Below are the minimum optical phonon frequency and volume per atom of 13 crystals that contain copper, obtained from PET-OMAD-S calculations in UPET.

| crystal | min. optical phonon at Γ (cm⁻¹) | volume per atom (Å³) |
|---|---|---|
| CuAg2Sn (P2_1/m) | 67.6 | 16.7 |
| Sc2Nb2CuAu (Cm) | 57.0 | 17.8 |
| In3CuTe2S3 (P-62m) | -76.4 | 32.9 |
| NbCu (NiAs type) | 157.1 | 16.1 |
| Cu2AuSn (Ama2) | 49.8 | 15.7 |
| NaCuCl2 (Amm2) | -91.7 | 19.2 |
| CuSn4As3 (P-6m2) | -58.4 | 22.8 |
| Cs2InCuCl6 (P-3m1) | -46.5 | 27.6 |
| CuW (P4/mmm) | 147.5 | 13.6 |
| Hf4CuAu (C2/m) | 23.7 | 19.1 |
| TaAl7CuW2 (Cm) | 99.0 | 14.8 |
| Cu2TeSe (P-6m2) | 94.1 | 18.1 |
| HfAlCu2 (Heusler) | 132.2 | 14.5 |

Crystals with a higher minimum optical phonon frequency tend to have a smaller volume per atom. One departure from this trend concerns Cu2TeSe and Cu2AuSn. Although the minimum optical phonon frequency of Cu2TeSe is higher (94.1 cm⁻¹ versus 49.8 cm⁻¹), its volume per atom is larger (18.1 Å³ versus 15.7 Å³). Another counterexample concerns NbCu and TaAl7CuW2. Although NbCu has the higher minimum optical phonon frequency of the two (157.1 cm⁻¹ versus 99.0 cm⁻¹), its volume per atom is larger (16.1 Å³ versus 14.8 Å³). The lowest minimum optical phonon frequency, -91.7 cm⁻¹, belongs to NaCuCl2, and the highest, 157.1 cm⁻¹, to NbCu. Imaginary phonon frequencies are given in the table as negative values. Each one indicates an instability of the structure in its present form.